**Calculated surface energy and mean nearest-neighbour distance of films with (11-20) faces that contain tin**

For 8 films with (11-20) faces that contain tin we tabulate the surface energy and mean nearest-neighbour distance. These are computed results, obtained with PET-MAD-S 1.6 using UPET.

```json
[
  {"crystal": "Si3GeSnC3(11-20)", "crystal structure": "P3m1", "film": "5.0 Å", "surface energy (J/m²)": 1.3, "mean nearest-neighbour distance (Å)": 1.9292},
  {"crystal": "Si2GeSnC2(11-20)", "crystal structure": "P3m1", "film": "7.0 Å", "surface energy (J/m²)": 1.2, "mean nearest-neighbour distance (Å)": 1.9772},
  {"crystal": "Li2SnN2(11-20)", "crystal structure": "P-3m1", "film": "9.8 Å", "surface energy (J/m²)": 1.5, "mean nearest-neighbour distance (Å)": 2.0563},
  {"crystal": "ZnPtSn2(11-20)", "crystal structure": "P-3m1", "film": "6.6 Å", "surface energy (J/m²)": 0.9, "mean nearest-neighbour distance (Å)": 2.6315},
  {"crystal": "Li2MgGe2Sn(11-20)", "crystal structure": "R3m", "film": "9.0 Å", "surface energy (J/m²)": 0.7, "mean nearest-neighbour distance (Å)": 2.6771},
  {"crystal": "AuPd2Sn2(11-20)", "crystal structure": "P3m1", "film": "6.7 Å", "surface energy (J/m²)": 0.9, "mean nearest-neighbour distance (Å)": 2.6941},
  {"crystal": "AuPdSn2(11-20)", "crystal structure": "P-3m1", "film": "8.4 Å", "surface energy (J/m²)": 0.9, "mean nearest-neighbour distance (Å)": 2.7106},
  {"crystal": "AuSn(11-20)", "crystal structure": "NiAs type", "film": "4.3 Å", "surface energy (J/m²)": 0.6, "mean nearest-neighbour distance (Å)": 2.7487}
]
```

The surface energy and the mean nearest-neighbour distance tend to move in opposite directions: a higher surface energy mostly goes with a smaller mean nearest-neighbour distance. The trend does not hold for AuPdSn2(11-20) and Li2MgGe2Sn(11-20). Although the surface energy of AuPdSn2(11-20) is higher (0.9 J/m² against 0.7 J/m²), its mean nearest-neighbour distance of 2.7106 Å is larger than the 2.6771 Å of Li2MgGe2Sn(11-20). The highest surface energy in the table belongs to Li2SnN2(11-20), at 1.5 J/m², and the lowest to AuSn(11-20), at 0.6 J/m².